Density of states near the Fermi level and degree of spin polarisation near the Fermi level computed for crystals that contain cobalt

This entry recorded the density of states near the Fermi level and degree of spin polarisation near the Fermi level of 15 crystals that contain cobalt. All values were calculated at the PBEsol level with VASP.

```json
[
  {"crystal": "LaCo5", "structure": "P6/mmm", "DOS within 0.2 eV of the Fermi level (states/eV per atom)": 1.59, "degree of spin polarisation (%)": 79.4},
  {"crystal": "Co2Ni4PdPt", "structure": "Pmmm", "DOS within 0.2 eV of the Fermi level (states/eV per atom)": 1.45, "degree of spin polarisation (%)": 76.0},
  {"crystal": "Co3Ni3Cu2", "structure": "P-4m2", "DOS within 0.2 eV of the Fermi level (states/eV per atom)": 1.34, "degree of spin polarisation (%)": 73.8},
  {"crystal": "Co4Ni3W", "structure": "P-4m2", "DOS within 0.2 eV of the Fermi level (states/eV per atom)": 0.91, "degree of spin polarisation (%)": 69.8},
  {"crystal": "Co2PdPt3Si3", "structure": "Amm2", "DOS within 0.2 eV of the Fermi level (states/eV per atom)": 0.72, "degree of spin polarisation (%)": 69.2},
  {"crystal": "HfCoNiRu", "structure": "F-43m", "DOS within 0.2 eV of the Fermi level (states/eV per atom)": 0.79, "degree of spin polarisation (%)": 61.2},
  {"crystal": "CoNiPt2", "structure": "R3m", "DOS within 0.2 eV of the Fermi level (states/eV per atom)": 1.16, "degree of spin polarisation (%)": 54.7},
  {"crystal": "CoNiPt2", "structure": "Cm", "DOS within 0.2 eV of the Fermi level (states/eV per atom)": 1.19, "degree of spin polarisation (%)": 53.1},
  {"crystal": "AlCo2Cu2", "structure": "Imm2", "DOS within 0.2 eV of the Fermi level (states/eV per atom)": 0.66, "degree of spin polarisation (%)": 39.5},
  {"crystal": "Co6NiRu", "structure": "Pm", "DOS within 0.2 eV of the Fermi level (states/eV per atom)": 1.36, "degree of spin polarisation (%)": 36.8},
  {"crystal": "CoPdSi", "structure": "Amm2", "DOS within 0.2 eV of the Fermi level (states/eV per atom)": 0.75, "degree of spin polarisation (%)": 31.1},
  {"crystal": "MnCoTeSe", "structure": "P3m1", "DOS within 0.2 eV of the Fermi level (states/eV per atom)": 0.83, "degree of spin polarisation (%)": 9.9},
  {"crystal": "BaCoPdAs2", "structure": "I-4m2", "DOS within 0.2 eV of the Fermi level (states/eV per atom)": 0.81, "degree of spin polarisation (%)": 7.5},
  {"crystal": "CrInCoCu", "structure": "P4mm", "DOS within 0.2 eV of the Fermi level (states/eV per atom)": 0.69, "degree of spin polarisation (%)": 7.3},
  {"crystal": "Al4CoPtIr2", "structure": "Cmmm", "DOS within 0.2 eV of the Fermi level (states/eV per atom)": 0.37, "degree of spin polarisation (%)": 1.9}
]
```

The table showed a tendency for crystals of higher degree of spin polarisation near the Fermi level to have a higher density of states near the Fermi level. The tendency did not hold for Co2PdPt3Si3 and Co6NiRu. With a higher degree of spin polarisation near the Fermi level (69.2 % against 36.8 %), Co2PdPt3Si3 nevertheless had the lower density of states near the Fermi level of the two (0.72 states/eV per atom against 1.36 states/eV per atom). Divided into the 7 crystals that contain nickel and the remaining ones, the table gave mean values of density of states near the Fermi level of 1.17 states/eV per atom and 0.80 states/eV per atom.